For 7 mercury-doped crystals, we collect here the maximum gap near the Fermi level and substitution energy as obtained from PBE calculations carried out in CP2K 2026.2.

```
crystal  crystal structure                      defect  max. gap near the Fermi level (eV)  substitution energy (eV)
ScInO3                 R32  Hg-doped, cell of 40 atoms                                 2.2                     4.438
Al3GaO6                 R3  Hg-doped, cell of 40 atoms                                 3.1                     6.512
Cu3AgO2               R-3m  Hg-doped, cell of 24 atoms                                 0.4                     0.152
AlBO3                 R-3c  Hg-doped, cell of 40 atoms                                 4.1                     9.212
Al2AsP                P3m1  Hg-doped, cell of 36 atoms                                 1.4                     2.208
LiSnCl3                R3c  Hg-doped, cell of 30 atoms                                 1.9                     3.729
Al4AsP3               Amm2  Hg-doped, cell of 32 atoms                                 1.2                     2.384
```

In most cases, a crystal with a larger maximum gap near the Fermi level than another also has a higher substitution energy. Not every pair follows this pattern. Although Hg-doped Al2AsP has a larger maximum gap near the Fermi level than Hg-doped Al4AsP3, 1.4 eV versus 1.2 eV, its substitution energy of 2.208 eV is lower than that of Hg-doped Al4AsP3, which is 2.384 eV. The substitution energy ranges from 0.152 eV for Hg-doped Cu3AgO2 to 9.212 eV for Hg-doped AlBO3.